### The volume per atom, formation energy and density of states near the Fermi level of crystals that contain vanadium

This table collects calculated values of volume per atom, formation energy and density of states near the Fermi level for 12 crystals that contain vanadium. The calculations used WC as implemented in SIESTA 5.4.2. The mean atomic mass in the table comes from the chemical formula, not from the calculations.

| crystal | structure | volume per atom (Å³) | mean atomic mass (u) | formation energy (eV/atom) | DOS within 0.2 eV of the Fermi level (states/eV per atom) |
|---|---|---|---|---|---|
| VCrB7C | Pm | 7.3 | 19 | -0.265 | 0.12 |
| VZn3 | Cu3Au type | 13.2 | 62 | -0.074 | 0.45 |
| TaV2 | cubic Laves | 14.7 | 94 | -0.101 | 1.31 |
| TiVGe2 | Pmm2 | 15.0 | 61 | -0.337 | 0.64 |
| V2O5 | I4/mmm | 15.3 | 26 | -2.227 | 0.30 |
| ZrVSi2 | P2_1/m | 15.3 | 50 | -0.641 | 0.63 |
| Zr2V3Fe | R-3m | 15.5 | 65 | -0.143 | 0.96 |
| Zr2V3Ni | R-3m | 15.5 | 66 | -0.144 | 1.13 |
| Zr2V3Mn | R-3m | 15.5 | 65 | -0.117 | 1.18 |
| VWO5 | I4mm | 16.4 | 45 | -2.224 | 0.30 |
| Nb3V3Sn2 | R32 | 16.8 | 84 | -0.105 | 1.37 |
| V2S5 | I4/mmm | 28.5 | 37 | -0.428 | 0.65 |

On the whole, the crystals with the higher formation energy are also those with the higher mean atomic mass. VCrB7C and ZrVSi2 form an exception. The formation energy of VCrB7C (-0.265 eV/atom) is higher than that of ZrVSi2 (-0.641 eV/atom). Even so, the mean atomic mass of VCrB7C (19 u) is lower than that of ZrVSi2 (50 u). The formation energy ranges from -2.227 eV/atom for V2O5 to -0.074 eV/atom for VZn3.